Each of the 6 films that contain antimony in the table was calculated with RPBE in VASP, and the columns give the resulting electron affinity, minimum direct gap and ionisation energy. These calculations start from structures relaxed with another method, PBE.

```
crystal          crystal structure                     film  electron affinity (eV)  minimum direct gap (eV)  ionisation energy (eV)
In3SbAs2(110)                    –  13 Å, Sb at the surface                    4.11                    0.334                   4.446
Ge2BiSbTe5(010)                 Cm                   12.3 Å                    3.87                    0.709                   4.578
Ga2SbAs(11-20)                 R3m                    8.5 Å                    3.83                    0.893                   4.654
GaInSbAs(11-20)                R3m                    8.8 Å                    3.89                    0.763                   4.655
AlIn2SbAs2(100)               Imm2                    8.7 Å                    3.82                    0.966                   4.785
GaAlSb2(11-20)                 R3m                    4.4 Å                    3.69                    1.416                   4.905
```

Where the ionisation energy is higher, the minimum direct gap is usually larger too. GaInSbAs(11-20) has a higher ionisation energy than Ga2SbAs(11-20) (4.655 eV against 4.654 eV), yet its minimum direct gap is smaller: 0.763 eV against 0.893 eV. Averaged over the 3 crystals that contain gallium, the minimum direct gap is 1.024 eV, compared with 0.670 eV for the rest.